The values below are minimum optical phonon frequency, maximum zone-centre phonon frequency without LO shift and volume per atom of 9 crystals of space group I4/mmm, computed with MACE-MPA-0 as implemented in MACE.

| crystal | min. optical phonon at Γ (cm⁻¹) | max. phonon at Γ, no LO shift (cm⁻¹) | volume per atom (Å³) |
|---|---|---|---|
| LiReBiSb | -101.3 | 283 | 22.25 |
| Al3InN4 | 90.7 | 671 | 9.75 |
| PtBi2 | 32.7 | 89 | 25.83 |
| LaFe2As2 | 92.3 | 287 | 17.44 |
| Sc2Ga4FeGe2 | 71.1 | 274 | 17.48 |
| Fe12PdPt3 | 76.2 | 222 | 13.06 |
| Sn4PbS5 | -56.4 | 242 | 25.55 |
| TiMn4Al8 | 51.9 | 346 | 14.17 |
| Mn3Ga2Co6Si | 139.1 | 312 | 11.56 |

The volume per atom generally runs against the maximum zone-centre phonon frequency without LO shift: a higher maximum zone-centre phonon frequency without LO shift mostly comes with a smaller volume per atom. Compare LiReBiSb and Fe12PdPt3: the maximum zone-centre phonon frequency without LO shift is 283 cm⁻¹ for LiReBiSb and 222 cm⁻¹ for Fe12PdPt3, yet the volume per atom of LiReBiSb, 22.25 Å³, is larger than that of Fe12PdPt3, 13.06 Å³.

A negative frequency in the table stands for an imaginary mode, which indicates that the structure is not stable as given.